Effective electron mass, effective hole mass and band gap in a set of crystals of three elements

This table gathers calculated effective electron mass, effective hole mass and band gap for 8 crystals of three elements. The calculations were done in Elk with PW91. All structures used here had first been relaxed with PBEsol.

| crystal | electron mass (mₑ) | hole mass (mₑ) | band gap (eV) |
|---|---|---|---|
| BaClF (P4/nmm) | 0.56 | 1.476 | 5.4 |
| LaScO3 (P3m1) | 1.05 | 2.040 | 3.6 |
| CsRb3H4 (Pm-3m) | 0.48 | 0.776 | 2.5 |
| Cs3RbH4 (Pm-3m) | 0.49 | 0.646 | 1.8 |
| GaAlP2 (P3m1) | 0.29 | 0.325 | 1.5 |
| Al3As2P (P3m1) | 0.33 | 0.275 | 1.4 |
| TiNiSi (half-Heusler) | 0.90 | 1.151 | 0.8 |
| Al2SbAs (P3m1) | 0.10 | 0.227 | 0.3 |

The effective hole mass spans from 0.227 mₑ for Al2SbAs to 2.040 mₑ for LaScO3. As a rule of thumb for this table, the effective hole mass is larger in crystals whose effective electron mass is larger. Not every pair fits. Cs3RbH4 has an effective electron mass of 0.49 mₑ and CsRb3H4 one of 0.48 mₑ, so the effective electron mass of Cs3RbH4 is larger, but the effective hole mass of Cs3RbH4 is smaller: 0.646 mₑ, compared with 0.776 mₑ for CsRb3H4. Taking only the 3 crystals that contain aluminium, we get a mean effective hole mass of 0.276 mₑ. The other crystals give 1.218 mₑ.